Below are change in volume per atom and distance to the site's neighbours of 6 antimony-doped crystals that contain oxygen. None of the values is measured. They were computed in the unnamed code with r2SCAN.

| crystal | crystal structure | defect | change in volume (%) | mean distance to neighbours (Å) |
|---|---|---|---|---|
| Bi2SeO2 | I4/mmm | Sb-doped, cell of 45 atoms | 0.412 | 2.110 |
| HfZn2SnO6 | R3 | Sb-doped, cell of 40 atoms | 0.789 | 2.110 |
| SrTiO3 | I4/mcm | Sb-doped, cell of 40 atoms | 1.121 | 1.962 |
| RuO2 | Pa-3 | Sb-doped, cell of 24 atoms | 2.130 | 2.011 |
| Zn2GeSnO6 | R3 | Sb-doped, cell of 40 atoms | 3.417 | 2.003 |
| MgZnO2 | C2/m | Sb-doped, cell of 24 atoms | 7.969 | 2.309 |

The largest distance to the site's neighbours belongs to Sb-doped MgZnO2, at 2.309 Å. The smallest belongs to Sb-doped SrTiO3, at 1.962 Å. In this set, the change in volume per atom does not follow the distance to the site's neighbours in any clear way.